Below, the table shows the band gap and mean nearest-neighbour distance of 9 crystals that contain oxygen, as we calculate them with PBEsol in Quantum ESPRESSO.

| crystal | structure | band gap (eV) | mean nearest-neighbour distance (Å) |
|---|---|---|---|
| ZrZnSeO2 | P4/mmm | 0.0 | 2.31 |
| BaCaZr2O6 | P4/mmm | 3.2 | 2.23 |
| SrHf2PbO6 | Fm-3m | 3.1 | 2.23 |
| KScRu2O6 | I-42m | 0.0 | 2.03 |
| ZrSn3O8 | I-42m | 1.9 | 2.02 |
| ZrNb2GeO8 | I-42m | 0.0 | 1.93 |
| HfTi3O8 | P2 | 2.8 | 1.89 |
| Li2Mn3CoO8 | R3m | 0.0 | 1.89 |
| Na2AlH4ClO4 | P4/nmm | 4.5 | 1.39 |

Of all the crystals here, ZrZnSeO2 shows the largest mean nearest-neighbour distance, at 2.31 Å, while Na2AlH4ClO4 shows the smallest mean nearest-neighbour distance, at 1.39 Å. We find no clear connection between the band gap and the mean nearest-neighbour distance of these crystals.